Each row gives one of 9 films that contain indium, with the work function, density of states near the Fermi level, surface energy and mean nearest-neighbour distance calculated with PBEsol in the unnamed plane-wave code.

```
crystal,crystal structure,film,work function (eV),DOS within 0.2 eV of the Fermi level (states/eV per atom),surface energy (J/m²),mean nearest-neighbour distance (Å)
Ti3In3Ir2(10-10),P-62m,6.3 Å,4.357,0.807,2.063,2.59
Zr3AlIn2(110),P4/mmm,6.5 Å,3.867,1.103,1.522,2.99
In2CoNi(110),P4/mmm,4.4 Å,4.416,1.212,1.220,2.63
In2Ni2Au(11-20),P3m1,8.6 Å,4.516,0.537,1.167,2.55
In2AgAuO4(11-20),P-6m2,8.2 Å,4.596,0.091,0.936,2.06
Li4InAg2Bi(11-20),R3m,11.6 Å,3.821,0.290,0.685,2.73
GaInSb2(010),Cm,8.5 Å,4.407,0.352,0.432,2.86
InAgSe2(100),P4/nmm,3.9 Å,4.350,0.216,0.171,2.54
InCu3O2(0001),R-3m,9.7 Å,4.567,0.052,0.169,1.91
```

In most cases, a crystal with a higher surface energy also has a higher density of states near the Fermi level. Ti3In3Ir2(10-10) runs against this: its surface energy is higher than that of In2CoNi(110) (2.063 J/m² against 1.220 J/m²), yet its density of states near the Fermi level is lower (0.807 states/eV per atom against 1.212 states/eV per atom). The 3 crystals that contain silver have a mean density of states near the Fermi level of 0.199 states/eV per atom. The others average 0.677 states/eV per atom. The density of states near the Fermi level ranges from 0.052 states/eV per atom for InCu3O2(0001) to 1.212 states/eV per atom for In2CoNi(110).